The table lists the density of states near the Fermi level, band gap, mean nearest-neighbour distance and energy above the bulk of 10 single layers that contain iodine, all calculated with rev-vdW-DF2 in VASP 6.6.1.

```
crystal	DOS within 0.2 eV of the Fermi level (states/eV per atom)	band gap (eV)	mean nearest-neighbour distance (Å)	energy above the bulk (J/m²)
FeI2	1.1	0.0	2.803	0.25
FeCuI4	1.0	0.0	2.729	0.25
CoNiI4	0.6	0.0	2.656	0.27
CoI2	0.9	0.0	2.648	0.29
TaInPI	0.6	0.0	2.619	0.32
MoPI	0.9	0.0	2.563	0.93
CrPI	0.6	0.0	2.505	0.44
Fe2AsI	0.7	0.0	2.496	0.58
CoNiAsI	0.9	0.0	2.334	0.43
FeCoPI	0.6	0.0	2.243	0.60
```

The mean nearest-neighbour distance and the energy above the bulk broadly run against each other: crystals whose mean nearest-neighbour distance is larger mostly have a lower energy above the bulk. MoPI and CoNiAsI do not fit the pattern. With 2.563 Å, MoPI has a larger mean nearest-neighbour distance than CoNiAsI with 2.334 Å, yet the energy above the bulk of MoPI (0.93 J/m²) is higher than that of CoNiAsI (0.43 J/m²). Averaged over the 4 crystals that contain phosphorus, the energy above the bulk is 0.57 J/m², against 0.34 J/m² for the others.